**The maximum shift of a host atom and gap between filled and empty levels of point defects in crystals that contain tellurium**

What follows is a table of 8 point defects in crystals that contain tellurium. For each, the maximum shift of a host atom and gap between filled and empty levels come from calculations with PBE+D4, carried out in CP2K 2026.2.

```
crystal       crystal structure                                                                  defect  max. shift of a host atom (Å)  gap between filled and empty levels (eV)
Te                       P3_221                                       Te interstitial, cell of 28 atoms                           0.94                                     0.000
Cd4Te2SeS                   R3m                                      S-on-Se antisite, cell of 32 atoms                           0.11                                     0.051
Cd3Hg2Te3Se2                R3m                    Se vacancy (next to 1 Cd and 3 Hg), cell of 29 atoms                           1.81                                     0.348
Cd5HgTe3S3                   Pm                              Cd vacancy (site 2 of 5), cell of 23 atoms                           1.26                                     0.353
Cd2TeS                      R3m                                       Te interstitial, cell of 29 atoms                           2.77                                     0.383
BiTeCl                   P6_3mc  Te vacancy, +1.6% biaxial strain in the (0001) plane, cell of 23 atoms                           0.35                                     0.738
ZnCd2Te2Se                 P3m1                    Te vacancy (next to 1 Cd and 3 Zn), cell of 23 atoms                           1.03                                     0.867
Cd8Te6SeS                  Pmm2                              Te vacancy (site 3 of 3), cell of 31 atoms                           0.94                                     1.207
```

In this table, the gap between filled and empty levels and the maximum shift of a host atom show no clear relation to each other.